Calculated band gaps of crystals of space group P3m1 that contain phosphorus

Using LDA as implemented in Quantum ESPRESSO, the band gaps of 11 crystals of space group P3m1 that contain phosphorus were calculated. The results are shown below. The crystal structures had been relaxed with PBEsol before these calculations. Unlike the other columns, the mean atomic mass comes from the formula alone and not from the calculations.

\begin{tabular}{lrr}
\hline
crystal & band gap (eV) & mean atomic mass (u) \\
\hline
CaCd2SbP & 0.000 & 83.53 \\
GaIn2AsP2 & 0.000 & 72.71 \\
Al3BAs2P2 & 0.587 & 37.94 \\
Al2SbP & 0.168 & 51.67 \\
GaBP2 & 0.247 & 35.62 \\
Al2GaP3 & 1.436 & 36.10 \\
AlGa2As2P & 0.824 & 57.87 \\
CaZn2SbP & 0.000 & 64.71 \\
GaSb2AsP2 & 0.000 & 75.02 \\
AlIn3AsP3 & 0.428 & 67.41 \\
Al2GaSbP2 & 0.172 & 51.23 \\
\hline
\end{tabular}

Averaged over the 6 crystals that contain aluminium, the band gap is 0.602 eV, compared with 0.049 eV for the rest. The band gap and the mean atomic mass tend to move in opposite directions: a larger band gap usually comes with a lower mean atomic mass. AlGa2As2P goes against this trend. Its band gap is larger than that of GaBP2, 0.824 eV against 0.247 eV. Yet its mean atomic mass is higher, 57.87 u against 35.62 u.